## Table of basal-plane Drude plasma energy, c-axis product of resistivity and mean free path, volume per atom and density of states near the Fermi level for crystals that contain carbon

Below are the basal-plane Drude plasma energy, c-axis product of resistivity and mean free path, volume per atom and density of states near the Fermi level of 6 crystals that contain carbon. All values come from PBE calculations run in VASP 6.6.1.

```json
[
  {"crystal": "NbW2CN2", "structure": "P3m1", "basal-plane Drude plasma energy (eV)": 4.500, "c-axis product of resistivity and mean free path (×10⁻¹⁶ Ω m²)": 16.092, "volume per atom (Å³)": 10.7, "DOS within 0.2 eV of the Fermi level (states/eV per atom)": 0.34},
  {"crystal": "TiNbC2", "structure": "R-3m", "basal-plane Drude plasma energy (eV)": 5.644, "c-axis product of resistivity and mean free path (×10⁻¹⁶ Ω m²)": 9.766, "volume per atom (Å³)": 10.7, "DOS within 0.2 eV of the Fermi level (states/eV per atom)": 0.32},
  {"crystal": "Hf2TiCN2", "structure": "P3m1", "basal-plane Drude plasma energy (eV)": 6.291, "c-axis product of resistivity and mean free path (×10⁻¹⁶ Ω m²)": 13.272, "volume per atom (Å³)": 11.3, "DOS within 0.2 eV of the Fermi level (states/eV per atom)": 0.31},
  {"crystal": "TaSi2C3", "structure": "P3m1", "basal-plane Drude plasma energy (eV)": 2.553, "c-axis product of resistivity and mean free path (×10⁻¹⁶ Ω m²)": 14.894, "volume per atom (Å³)": 11.8, "DOS within 0.2 eV of the Fermi level (states/eV per atom)": 0.40},
  {"crystal": "Hf3CN2", "structure": "P-3m1", "basal-plane Drude plasma energy (eV)": 7.544, "c-axis product of resistivity and mean free path (×10⁻¹⁶ Ω m²)": 8.899, "volume per atom (Å³)": 12.0, "DOS within 0.2 eV of the Fermi level (states/eV per atom)": 0.27},
  {"crystal": "Nb2C", "structure": "CdI2 type", "basal-plane Drude plasma energy (eV)": 2.911, "c-axis product of resistivity and mean free path (×10⁻¹⁶ Ω m²)": 20.909, "volume per atom (Å³)": 14.1, "DOS within 0.2 eV of the Fermi level (states/eV per atom)": 0.46}
]
```

There is a tendency for a higher basal-plane Drude plasma energy to come with a lower density of states near the Fermi level, with some exceptions. The trend does not hold for Nb2C and TaSi2C3. The basal-plane Drude plasma energy is 2.911 eV for Nb2C and 2.553 eV for TaSi2C3, while the density of states near the Fermi level is 0.46 states/eV per atom for Nb2C, which is higher than the 0.40 states/eV per atom of TaSi2C3. The highest density of states near the Fermi level in the table belongs to Nb2C (0.46 states/eV per atom), and the lowest to Hf3CN2 (0.27 states/eV per atom).